The surface energy, work function and mean nearest-neighbour distance of films with (100) faces that contain ruthenium

Calculations with PBEsol in the unnamed plane-wave code gave the surface energy, work function and mean nearest-neighbour distance of 9 films with (100) faces that contain ruthenium, which are collected in the table below.

| crystal | crystal structure | film | surface energy (J/m²) | work function (eV) | mean nearest-neighbour distance (Å) |
|---|---|---|---|---|---|
| RuWN(100) | P4/nmm | 4.2 Å | 2.45 | 4.74 | 1.9927 |
| PtRu3(100) | Imm2 | 4.1 Å | 3.12 | 4.72 | 2.4688 |
| Co6Ru(100) | C2/m | 3.9 Å | 3.15 | 4.60 | 2.3595 |
| Al2Ru(100) | Fddd | 10.6 Å | 2.60 | 4.60 | 2.4954 |
| CoRuSi2(100) | P2_1 | 13.7 Å | 2.69 | 4.53 | 2.3062 |
| YRu2Si2(100) | I4/mmm | 8.3 Å | 2.47 | 4.48 | 2.4866 |
| ThRu2Ge2(100) | I4/mmm | 8.5 Å | 2.04 | 4.31 | 2.5480 |
| YRu2P2(100) | I4/mmm | 10.0 Å | 2.15 | 4.25 | 2.4306 |
| Mg3RuC4(100) | Immm | 5.1 Å | 1.37 | 4.09 | 1.7855 |

The table showed a tendency for the surface energy to be higher in crystals where the work function was larger. This tendency did not hold for RuWN(100) and CoRuSi2(100). Although RuWN(100) had the larger work function (4.74 eV against 4.53 eV), its surface energy of 2.45 J/m² was lower than the 2.69 J/m² of CoRuSi2(100). The largest work function in the table was that of RuWN(100) (4.74 eV), and the smallest was that of Mg3RuC4(100) (4.09 eV).